For 12 point defects in crystals that contain thallium, the table gives the defect formation energy and maximum shift of a host atom. The calculations used PET-OMat-S as implemented in UPET 0.3.1.

```
crystal	crystal structure	defect	defect formation energy (eV)	max. shift of a host atom (Å)
ZrTlCuN2	P-4m2	Zr interstitial, cell of 41 atoms	-1.2	0.87
TlNi2Se2	I4/mmm	Se-on-Ni antisite, cell of 25 atoms	1.0	0.86
TlBr	rock salt	H interstitial, cell of 33 atoms	1.8	0.47
TlPbI3	Cmcm	I vacancy (site 2 of 2), cell of 29 atoms	1.8	0.43
Tl5Te3	I4/mcm	Tl vacancy (6-fold site), cell of 31 atoms	1.2	0.37
Tl3AsSe3	R3m	Se vacancy, cell of 27 atoms	1.3	0.36
Mg17Al6Tl6	C2	Mg vacancy (site 2 of 9), cell of 28 atoms	0.2	0.19
AlTlSeS	R3m	Al-on-Se antisite, cell of 28 atoms	3.1	0.18
InTlN2	P3m1	In-on-Tl antisite (site 2 of 2), cell of 32 atoms	-1.7	0.09
TlPd3	I4/mmm	Pd vacancy (site 1 of 3), cell of 31 atoms	0.9	0.09
LaTlHg2	Heusler	Tl-on-La antisite, cell of 32 atoms	1.7	0.07
InTlSb4	P6/mmm	In-on-Tl antisite, cell of 36 atoms	0.1	0.04
```

The maximum shift of a host atom ranges from 0.04 Å for the In-on-Tl antisite in InTlSb4 to 0.87 Å for the Zr interstitial in ZrTlCuN2. No clear relation between the defect formation energy and the maximum shift of a host atom is apparent in these data. All defects are neutral, and their energies refer to exchange of atoms with the pure elements.